# Computed Debye temperature and Young's modulus for a set of crystals that contain yttrium

Calculations with PET-OMAD-S in UPET gave the Debye temperature and Young's modulus of the 15 crystals that contain yttrium shown below. Mean atomic masses are taken from the formulas, not from the calculations.

<table>
<tr><th>crystal</th><th>mean atomic mass (u)</th><th>elastic Debye temperature (K)</th><th>Young's modulus (GPa)</th></tr>
<tr><td>YPt3 (Cu3Au type)</td><td>168.5</td><td>280.72</td><td>203.7</td></tr>
<tr><td>YSc2AlN4 (Cm)</td><td>32.7</td><td>752.87</td><td>306.7</td></tr>
<tr><td>Y2HfB6 (R-3m)</td><td>46.8</td><td>722.11</td><td>388.8</td></tr>
<tr><td>KYSe2 (R-3m)</td><td>71.5</td><td>261.29</td><td>60.7</td></tr>
<tr><td>YScIn2N4 (P2/m)</td><td>52.4</td><td>522.51</td><td>237.0</td></tr>
<tr><td>YCu2Pb (Heusler)</td><td>105.8</td><td>215.03</td><td>74.0</td></tr>
<tr><td>Y4P3S (Pm-3m)</td><td>60.1</td><td>421.90</td><td>145.9</td></tr>
<tr><td>YSc2AlN4 (Pm)</td><td>32.7</td><td>499.15</td><td>137.1</td></tr>
<tr><td>YAlInN3 (C2/m)</td><td>45.5</td><td>579.81</td><td>254.4</td></tr>
<tr><td>Y6ScAlN8 (R-3m)</td><td>44.8</td><td>613.29</td><td>270.3</td></tr>
<tr><td>Y2GaSn2Bi (Amm2)</td><td>115.7</td><td>182.96</td><td>52.9</td></tr>
<tr><td>Y2AlInN4 (P3m1)</td><td>47.0</td><td>329.32</td><td>83.4</td></tr>
<tr><td>YTaO4 (P2/c)</td><td>55.6</td><td>441.41</td><td>183.7</td></tr>
<tr><td>YSc2N3 (P-3m1)</td><td>36.8</td><td>770.11</td><td>348.1</td></tr>
<tr><td>YZn (R-3m)</td><td>77.1</td><td>193.74</td><td>40.5</td></tr>
</table>

Where the Debye temperature is higher, the Young's modulus is mostly higher too. An exception is YSc2AlN4 (Pm). With a higher Debye temperature than YPt3 (499.15 K and 280.72 K), it has the lower Young's modulus (137.1 GPa and 203.7 GPa).